For 12 films that contain phosphorus I have put together the band gap, density of states near the Fermi level and surface energy below. None of these numbers are measured. They come from PBE calculations run in GPAW.

| crystal | crystal structure | film | band gap (eV) | DOS within 0.2 eV of the Fermi level (states/eV per atom) | surface energy (J/m²) |
|---|---|---|---|---|---|
| Al4P2S3(11-20) | P-6m2 | 15.1 Å | 0.0 | 0.1 | 0.4 |
| CoWP(001) | Pnma | 10.1 Å | 0.0 | 0.7 | 2.4 |
| HfMoP2(010) | Imm2 | 8.6 Å | 0.0 | 0.6 | 2.3 |
| MoAsP(110) | Cmc2_1 | 12.4 Å | 0.0 | 0.5 | 1.6 |
| TaVP2(100) | Imm2 | 8.1 Å | 0.0 | 0.8 | 2.7 |
| ScP(001) | rock salt | 8.0 Å | 0.0 | 0.1 | 0.8 |
| NbMnP2(10-10) | P-3m1 | 8.6 Å | 0.0 | 0.7 | 1.4 |
| AlIn2P3(10-10) | P-3m1 | 13.2 Å | 0.0 | 0.3 | 0.5 |
| In2SbP(11-20) | R-3m | 6.0 Å | 0.0 | 0.7 | 0.5 |
| InP(110) | rock salt | 9.8 Å | 0.0 | 0.5 | 0.6 |
| InSb2P3(11-20) | P-6m2 | 9.3 Å | 0.0 | 0.2 | 0.2 |
| TaNb5P6(010) | Imm2 | 5.0 Å | 0.0 | 0.9 | 2.7 |

- Among the 4 crystals that contain indium, the surface energy averages 0.5 J/m², while the other crystals average 1.8 J/m².
- The density of states near the Fermi level and the surface energy mostly move together in this table, with a higher density of states near the Fermi level usually meaning a higher surface energy.
- Compare In2SbP(11-20) with MoAsP(110): the density of states near the Fermi level is 0.7 states/eV per atom for In2SbP(11-20) and 0.5 states/eV per atom for MoAsP(110), so In2SbP(11-20) has the higher density of states near the Fermi level. Even so, its surface energy of 0.5 J/m² is lower than the 1.6 J/m² of MoAsP(110).